**The mean nearest-neighbour distance and density of crystals that contain gallium**

For 11 crystals that contain gallium, the following table gives the mean nearest-neighbour distance and density as calculated with PET-OMAD-S in UPET 0.3.1. The mean atomic mass is given by the formula and is not a calculated result.

| crystal | mean atomic mass (u) | mean nearest-neighbour distance (Å) | density (g/cm³) |
|---|---|---|---|
| SrAl2Ga2 (Imm2) | 56 | 2.72 | 4.5 |
| AlGa2InSb4 (Cm) | 96 | 2.67 | 5.3 |
| Ga2In4Sb3As3 (P-4m2) | 99 | 2.62 | 5.6 |
| GaIn7As8 (Pmm2) | 92 | 2.59 | 5.5 |
| AlGa4SbAs4 (Cm) | 73 | 2.47 | 5.1 |
| YGaRh3 (cubic perovskite) | 93 | 2.44 | 8.5 |
| Ga3In2As4N (R3m) | 75 | 2.36 | 5.6 |
| AlGaCu2S4 (I-4) | 44 | 2.27 | 4.0 |
| YScGa2N4 (Cm) | 41 | 2.10 | 6.0 |
| AlGaInN3 (C2/m) | 42 | 2.10 | 7.0 |
| Ga4AsN3 (P3m1) | 49 | 2.01 | 6.0 |

The mean nearest-neighbour distance ranges from 2.01 Å for Ga4AsN3 to 2.72 Å for SrAl2Ga2. Where the mean atomic mass is higher, the mean nearest-neighbour distance is mostly larger too. YGaRh3 and SrAl2Ga2 go against this tendency: YGaRh3 has the higher mean atomic mass (93 u against 56 u), yet its mean nearest-neighbour distance is smaller (2.44 Å against 2.72 Å).

Calculations of this kind do not show whether all of these crystals can be made, and some of them exist only on paper.